For 15 crystals that contain mercury, the formation energy, mean nearest-neighbour distance and effective electron mass given below were obtained from PBEsol calculations carried out in VASP. Of the quantities in the table, the mean atomic mass alone is fixed by the formula and is not a calculated result.

```
crystal           structure  mean atomic mass (u)  formation energy (eV/atom)  mean nearest-neighbour distance (Å)  electron mass (mₑ)
Mg2ZnHgSe4               Cm                  78.8                      −0.804                                2.519                 0.1
Zn3HgSeS3                Pm                  71.5                      −0.594                                2.371                 0.1
Mg3HgF8                Pmmm                  35.5                      −2.953                                2.017                 0.7
ZnHgPbS3                 C2                  94.9                      −0.393                                2.484                 0.5
Mg5Cd6HgTe6S6          P31m                  81.4                      −0.646                                2.609                 0.1
Cs2HgI4                P2_1                 139.1                      −1.220                                3.086                 0.4
In2HgTe4                I-4                 134.4                      −0.255                                2.812                 0.1
BaHgS2                 R-3m                 100.5                      −1.101                                2.516                 0.4
HgF2               fluorite                  79.5                      −1.414                                2.403                 0.3
MgCd4HgSe4S2             Cm                  87.9                      −0.616                                2.554                 0.1
AgHgAsS3                 Cc                  79.9                      −0.147                                2.349                 0.6
MgHg2S3               I-4m2                  86.9                      −0.582                                2.498                 0.1
Mg3Hg2O5               R-3m                  55.4                      −1.711                                2.183                 0.2
Zn4BeCdHg2Te4Se4       Fmm2                 100.7                      −0.402                                2.480                 0.1
HgPbTe2                P3m1                 165.7                      −0.105                                2.887                 0.1
```

The mean nearest-neighbour distance ranges from 2.017 Å for Mg3HgF8 to 3.086 Å for Cs2HgI4. Mean atomic mass and mean nearest-neighbour distance are positively correlated in this set: crystals whose mean atomic mass is higher mostly have a larger mean nearest-neighbour distance. Zn4BeCdHg2Te4Se4 and Mg5Cd6HgTe6S6 run counter to this tendency. With 100.7 u, Zn4BeCdHg2Te4Se4 has a higher mean atomic mass than Mg5Cd6HgTe6S6 with 81.4 u, but a smaller mean nearest-neighbour distance: 2.480 Å compared with 2.609 Å.